**Computed elastic constant C13, volume per atom and Debye temperature across crystals that contain platinum**

This table gives the elastic constant C13, volume per atom and Debye temperature of 15 crystals that contain platinum as calculated with PBEsol in VASP.

| crystal | C13 (GPa) | volume per atom (Å³) | elastic Debye temperature (K) |
|---|---|---|---|
| PtTe (P4_2/mmc) | 98.97 | 26.123 | 140 |
| Na2Pt (P6_3/mmc) | 12.65 | 20.572 | 156 |
| SrPdPtAs2 (P4/nmm) | 95.12 | 19.538 | 238 |
| PtS (P4_2/mmc) | 139.57 | 18.308 | 231 |
| CaPt5 (P6/mmm) | 130.38 | 17.815 | 295 |
| HgPt (P4/mmm) | 160.37 | 17.264 | 190 |
| Au8Pt (I4/mmm) | 175.58 | 16.743 | 161 |
| TaPt (P4/mmm) | 193.68 | 15.874 | 340 |
| Al3Pt2 (P-3m1) | 106.95 | 15.870 | 381 |
| Pt4Mo (I4/m) | 236.00 | 14.932 | 346 |
| GaPt5P (P4/mmm) | 179.30 | 14.873 | 289 |
| GaPt3 (I4/mcm) | 210.35 | 14.741 | 272 |
| Pt2Si (P-62m) | 208.69 | 14.370 | 232 |
| NiPtRu2 (P4/mmm) | 240.37 | 13.108 | 440 |
| BeNiPt2 (P4/mmm) | 217.55 | 12.171 | 340 |

Crystals with a higher Debye temperature tend to have a smaller volume per atom. The Debye temperature of TaPt is higher than that of Pt2Si, 340 K compared with 232 K, and still its volume per atom is larger: 15.874 Å³ for TaPt, 14.370 Å³ for Pt2Si. Of all crystals in the table, NiPtRu2 has the highest Debye temperature, at 440 K, and PtTe the lowest, at 140 K.